Crystals of space group P6_3/mmc: calculated density and volume per atom

The table below contains 8 crystals of space group P6_3/mmc, together with their density and volume per atom as calculated in VASP 6.6.1 with LDA. The mean atomic mass is given by the formula of each crystal and does not come from the calculations.

| crystal | mean atomic mass (u) | density (g/cm³) | volume per atom (Å³) |
|---|---|---|---|
| LiO | 11 | 2.5 | 7.48 |
| LiF | 13 | 2.5 | 8.68 |
| NaF | 21 | 2.5 | 13.84 |
| Al | 27 | 2.8 | 15.86 |
| KF | 29 | 2.3 | 21.05 |
| AgCl | 72 | 5.2 | 22.76 |
| Te | 128 | 7.2 | 29.48 |
| AsTe | 101 | 5.6 | 30.12 |

Among these crystals, the density of Te is the highest, at 7.2 g/cm³. That of KF is the lowest, at 2.3 g/cm³. The table shows a tendency for the mean atomic mass to be higher in crystals whose density is higher. One exception concerns LiO and KF. The density is higher for LiO (2.5 g/cm³) than for KF (2.3 g/cm³), while the mean atomic mass of LiO, at 11 u, is lower than that of KF, at 29 u. KF is less dense than LiO despite its heavier atoms. Since density is the mean atomic mass over the volume per atom, this follows from the larger volume per atom of KF, 21.05 Å³ against 7.48 Å³. Averaged over the 3 crystals that contain fluorine, the density is 2.4 g/cm³. For the remaining crystals the mean is 4.7 g/cm³.